This table contains work function and density of states near the Fermi level of 16 films that contain antimony, computed at the r2SCAN level with the unnamed code. The calculations were performed on structures relaxed in advance with PBEsol.

<table>
<tr><th>crystal</th><th>crystal structure</th><th>film</th><th>work function (eV)</th><th>DOS within 0.2 eV of the Fermi level (states/eV per atom)</th></tr>
<tr><td>Co2SbAs(010)</td><td>Cm</td><td>5.5 Å</td><td>4.762</td><td>1.016</td></tr>
<tr><td>NiSbSe(001)</td><td>P2_13</td><td>6.0 Å</td><td>4.637</td><td>0.731</td></tr>
<tr><td>Y2Mn2AlSb(010)</td><td>Amm2</td><td>7.9 Å</td><td>3.355</td><td>0.671</td></tr>
<tr><td>Ni2SbAs(11-20)</td><td>P-6m2</td><td>9.4 Å</td><td>4.810</td><td>0.565</td></tr>
<tr><td>TiSb2(101)</td><td>I4/mcm</td><td>10.8 Å</td><td>4.263</td><td>0.526</td></tr>
<tr><td>LaAgSb2(100)</td><td>P4/nmm</td><td>6.6 Å</td><td>4.162</td><td>0.515</td></tr>
<tr><td>CdSnSb2(11-20)</td><td>R3m</td><td>6.9 Å</td><td>4.936</td><td>0.510</td></tr>
<tr><td>Ba2SrPt3Sb3(10-10)</td><td>R32</td><td>9.1 Å</td><td>3.408</td><td>0.502</td></tr>
<tr><td>Ni3Sn2Sb2(001)</td><td>C2/m</td><td>15.3 Å</td><td>4.478</td><td>0.471</td></tr>
<tr><td>CaSb2(100)</td><td>Cmcm</td><td>11.4 Å</td><td>3.772</td><td>0.451</td></tr>
<tr><td>MnSb(11-20)</td><td>–</td><td>8 Å, Mn at the surface</td><td>4.415</td><td>0.445</td></tr>
<tr><td>GaPd2Sb(100)</td><td>Pmn2_1</td><td>7.4 Å</td><td>4.645</td><td>0.419</td></tr>
<tr><td>AuSn2Sb2(010)</td><td>Aea2</td><td>13.1 Å</td><td>4.277</td><td>0.393</td></tr>
<tr><td>GaInSb2(010)</td><td>Cm</td><td>14.1 Å</td><td>4.301</td><td>0.376</td></tr>
<tr><td>CuAuSb(010)</td><td>Pmm2</td><td>14.7 Å</td><td>4.675</td><td>0.319</td></tr>
<tr><td>Sr3Zn4Sb4(110)</td><td>Immm</td><td>19.7 Å</td><td>2.991</td><td>0.273</td></tr>
</table>

In these data, the work function gives no clear indication of the density of states near the Fermi level. The density of states near the Fermi level ranges from 0.273 states/eV per atom for Sr3Zn4Sb4(110) to 1.016 states/eV per atom for Co2SbAs(010).